### Films that contain cadmium: electron affinity, minimum direct gap and ionisation energy

The table lists 16 films that contain cadmium together with their electron affinity, minimum direct gap and ionisation energy, calculated with HSE06@PBE in GPAW 26.7.0. The structures used here are those obtained earlier by relaxation with r2SCAN.

```
crystal	crystal structure	film	electron affinity (eV)	minimum direct gap (eV)	ionisation energy (eV)
Cd3TeSeS(100)	Imm2	4.4 Å	3.481	2.37	5.9
Zn2CdO3(100)	Cmc2_1	10.1 Å	5.329	2.36	7.7
Cd2HgSeS2(010)	Cm	6.2 Å	4.083	2.19	6.3
CdHClO(11-20)	P6_3mc	7.3 Å	3.789	4.61	8.4
CdBiS2Br(100)	C2/m	6.6 Å	3.902	1.80	5.7
Cd3SeS2(010)	Imm2	18.8 Å	4.443	1.92	6.4
Zn2CdSeS2(100)	I-4m2	4.0 Å	3.277	3.24	6.5
Cd4TeSeS2(010)	Cm	8.6 Å	3.939	2.28	6.2
Cd5SeS4(100)	Imm2	4.2 Å	3.644	2.92	6.6
BeCdSn2P4(100)	I-4	14.2 Å	4.501	0.72	5.0
MgCdS2(11-20)	R-3m	7.6 Å	4.016	1.85	5.9
CdS(10-10)	NiAs type	13.2 Å	5.040	1.27	6.3
CdPbSe2(10-10)	P6_3mc	7.3 Å	3.646	2.11	5.7
ZnCdTe2(11-20)	P3m1	4.4 Å	2.921	3.19	6.1
Cd2SeS(11-20)	P3m1	4.2 Å	3.547	3.11	6.7
MgCd2S3(100)	Pmn2_1	6.1 Å	3.556	3.15	6.7
```

- The largest minimum direct gap in the table belongs to CdHClO(11-20), with 4.61 eV, and the smallest to BeCdSn2P4(100), with 0.72 eV.
- A larger electron affinity goes, as a rule, with a smaller minimum direct gap.
- A counterexample is provided by Zn2CdO3(100) and CdBiS2Br(100). The electron affinity is 5.329 eV for Zn2CdO3(100) and 3.902 eV for CdBiS2Br(100), so that of Zn2CdO3(100) is larger. The minimum direct gap is 2.36 eV for Zn2CdO3(100) and 1.80 eV for CdBiS2Br(100), so that of Zn2CdO3(100) is larger.
- Another case of this kind concerns CdHClO(11-20) and Cd3TeSeS(100). Although the electron affinity of CdHClO(11-20) (3.789 eV) is larger than that of Cd3TeSeS(100) (3.481 eV), the minimum direct gap of CdHClO(11-20), 4.61 eV, is larger than the 2.37 eV found for Cd3TeSeS(100).